For 10 cadmium vacancies in crystals that contain tellurium I ran PBE calculations in VASP. The table gives the resulting outward shift of the neighbours and maximum shift of a host atom.

\begin{tabular}{lrrrr}
\hline
crystal & crystal structure & defect & mean outward shift of neighbours (Å) & max. shift of a host atom (Å) \\
\hline
Cd4TeSe2S & P3m1 & Cd vacancy (next to 3 S and 1 Se), cell of 31 atoms & -0.03 & 0.26 \\
Cd5HgTe3S3 & Pm & Cd vacancy (site 2 of 5), cell of 23 atoms & -0.32 & 1.24 \\
ZnCdHgTe3 & P3m1 & Cd vacancy, cell of 23 atoms & -0.25 & 0.30 \\
Cd3TeSeS & Imm2 & Cd vacancy (next to 2 S and 2 Se), cell of 29 atoms & -0.08 & 0.20 \\
MgZnCdTe3 & P3m1 & Cd vacancy, cell of 23 atoms & -0.22 & 0.25 \\
ZnCdTe2 & R3m & Cd vacancy, cell of 27 atoms & -0.29 & 0.34 \\
ZnCd3Te2Se2 & Cmm2 & Cd vacancy (site 1 of 2), cell of 31 atoms & -0.21 & 0.32 \\
Cd5HgTe6 & P3m1 & Cd vacancy (site 5 of 5), cell of 35 atoms & -0.20 & 0.27 \\
Zn2CdTe3 & Cm & Cd vacancy (site 2 of 2), cell of 35 atoms & -0.27 & 0.33 \\
HgCdTe2 & R3m & Cd vacancy, cell of 27 atoms & -0.23 & 0.29 \\
\hline
\end{tabular}

The Cd vacancy in Cd5HgTe3S3 has the largest maximum shift of a host atom in the table, 1.24 Å. The Cd vacancy in Cd3TeSeS has the smallest, 0.20 Å. A larger outward shift of the neighbours tends to go with a smaller maximum shift of a host atom, though not in every case.

The Cd vacancy in ZnCd3Te2Se2 and the Cd vacancy in HgCdTe2 go against this. The Cd vacancy in ZnCd3Te2Se2 has the larger outward shift of the neighbours (−0.21 Å against −0.23 Å), yet its maximum shift of a host atom is larger: 0.32 Å against 0.29 Å. The 3 crystals that contain sulfur have a mean maximum shift of a host atom of 0.57 Å. The others average 0.30 Å.